The table lists mean nearest-neighbour distance, work function and density of states near the Fermi level for 8 films that contain indium. All values were calculated at the PBE level with CP2K 2026.2.

```
crystal	crystal structure	film	mean nearest-neighbour distance (Å)	work function (eV)	DOS within 0.2 eV of the Fermi level (states/eV per atom)
InN(110)	rock salt	8.2 Å	2.296	4.557	0.273
InAg2(0001)	–	8 Å, Ag at the surface	2.935	4.238	0.388
InTe(001)	rock salt	6.3 Å	3.040	4.232	0.384
InB2P3(10-10)	–	8 Å, In at the surface	2.076	4.197	0.371
InPb2Bi3(010)	–	13 Å, In at the surface	3.301	4.035	0.494
GaInAu(111)	–	7 Å, In at the surface	2.721	3.828	0.416
InTl3Pb2(11-20)	–	10 Å, In at the surface	3.369	3.686	0.523
ZrInCN(110)	–	9 Å, In at the surface	2.220	3.578	0.216
```

In this table, density of states near the Fermi level does not follow work function in any clear way. The largest work function in the table is that of InN(110) (4.557 eV), the smallest that of ZrInCN(110) (3.578 eV).